## A comparison of bulk modulus, density and band gap in crystals that contain sulfur

The table gives calculated values of the bulk modulus, density and band gap for 9 crystals that contain sulfur. The calculations were done in the unnamed plane-wave code with PBEsol. The mean atomic mass in the table is not a result of the calculations. It follows directly from the formula of each crystal.

```
crystal     structure  bulk modulus (GPa)  density (g/cm³)  band gap (eV)  mean atomic mass (u)
BeCu3S4         P-43m               96.70             4.23            0.0                 40.99
Y4S5O        P2_12_12               74.37             4.08            2.2                 53.19
ScAgS2        P-42_1m               80.28             4.86            0.7                 54.24
GaInS3            R32               86.40             4.68            0.4                 56.14
CaWS4          I4_1/a               42.04             4.18            0.8                 58.69
AlGa3Te2S4         Cm               27.47             4.09            2.0                 61.96
In4SeS3         Pm-3m               64.07             5.84            0.0                 79.30
Cd4Hg2Se5S       P3m1               53.11             6.37            0.0                106.48
ZnHg3Te3S        Pmm2               47.56             7.40            0.0                135.25
```

The density and the band gap tend to move in opposite directions, so a higher density usually comes with a smaller band gap. ScAgS2 and BeCu3S4 go against this tendency. ScAgS2 has the higher density of the two (4.86 g/cm³ against 4.23 g/cm³), but its band gap (0.7 eV) is larger than that of BeCu3S4 (0.0 eV). Of the crystals in the table, ZnHg3Te3S has the highest density, at 7.40 g/cm³, and Y4S5O has the lowest density, at 4.08 g/cm³.

It is common for PBEsol to give band gaps that are smaller than those found in measurements.